Mean nearest-neighbour distance and density of states near the Fermi level calculated for films with (110) faces

Here the mean nearest-neighbour distance and density of states near the Fermi level of 12 films with (110) faces are shown. Each value was calculated in VASP, with r2SCAN as the method.

<table>
<tr><th>crystal</th><th>crystal structure</th><th>film</th><th>mean nearest-neighbour distance (Å)</th><th>DOS within 0.2 eV of the Fermi level (states/eV per atom)</th></tr>
<tr><td>TiAlCoCu(110)</td><td>Pmm2</td><td>6.5 Å</td><td>2.397</td><td>0.84</td></tr>
<tr><td>Pd8Mo(110)</td><td>I4/mmm</td><td>5.8 Å</td><td>2.680</td><td>0.76</td></tr>
<tr><td>Al3NiPtRh(110)</td><td>P4mm</td><td>4.1 Å</td><td>2.508</td><td>0.61</td></tr>
<tr><td>Al3NiCuPt(110)</td><td>P4mm</td><td>6.3 Å</td><td>2.510</td><td>0.36</td></tr>
<tr><td>Mo6C5(110)</td><td>C2/m</td><td>13.2 Å</td><td>2.044</td><td>0.40</td></tr>
<tr><td>Li2CdGe(110)</td><td>Heusler</td><td>6.7 Å</td><td>2.686</td><td>0.39</td></tr>
<tr><td>NbRh(110)</td><td>P4/mmm</td><td>10.0 Å</td><td>2.732</td><td>0.94</td></tr>
<tr><td>Zr2Cu(110)</td><td>I4/mmm</td><td>4.5 Å</td><td>2.619</td><td>1.42</td></tr>
<tr><td>NiRu2Si2Ge(110)</td><td>P4/mmm</td><td>4.2 Å</td><td>2.429</td><td>0.47</td></tr>
<tr><td>LiGa2Ir(110)</td><td>Heusler</td><td>4.3 Å</td><td>2.534</td><td>0.35</td></tr>
<tr><td>AlRe2B2(110)</td><td>Cmmm</td><td>11.7 Å</td><td>2.092</td><td>0.44</td></tr>
<tr><td>AuSn(110)</td><td>CsCl type</td><td>12.3 Å</td><td>2.958</td><td>0.40</td></tr>
</table>

The lowest density of states near the Fermi level in this set, 0.35 states/eV per atom, belongs to LiGa2Ir(110), and the highest density of states near the Fermi level, 1.42 states/eV per atom, belongs to Zr2Cu(110). In this table, mean nearest-neighbour distance and density of states near the Fermi level are not related in any clear way. If only the 3 crystals that contain copper are considered, a mean density of states near the Fermi level of 0.87 states/eV per atom is obtained, compared with 0.53 states/eV per atom for the remaining crystals.